## Computed minimum direct gaps in a set of crystals that contain gallium

This table holds calculated minimum direct gaps for 8 crystals that contain gallium. The method was PBEsol, and the program Quantum ESPRESSO 7.5. The mean atomic mass requires no calculation of the kind described here. It is fixed by the formula.

```
crystal     structure  minimum direct gap (eV)  mean atomic mass (u)
AlGaInN3       Cmc2_1                     1.37                  42.3
GaBiO3           Imma                     1.79                  65.3
NaGaH4       P4_2/nmc                     3.96                  16.1
Li4AlGa3O8         P1                     3.66                  24.5
Ga2InAsP2          Cm                     0.80                  65.2
ScZnGaO4         Imma                     2.73                  34.9
Al5GaN6         P-6m2                     2.62                  24.1
Al3Ga4As6P        R3m                     0.76                  60.0
```

The data indicate that a smaller minimum direct gap is usually found alongside a higher mean atomic mass. GaBiO3 and Al3Ga4As6P do not follow the tendency. The mean atomic mass is 65.3 u for GaBiO3 and 60.0 u for Al3Ga4As6P, so higher for GaBiO3, while the minimum direct gap of GaBiO3 (1.79 eV) is larger than that of Al3Ga4As6P (0.76 eV). Among these crystals the minimum direct gap is largest for NaGaH4 (3.96 eV) and smallest for Al3Ga4As6P (0.76 eV).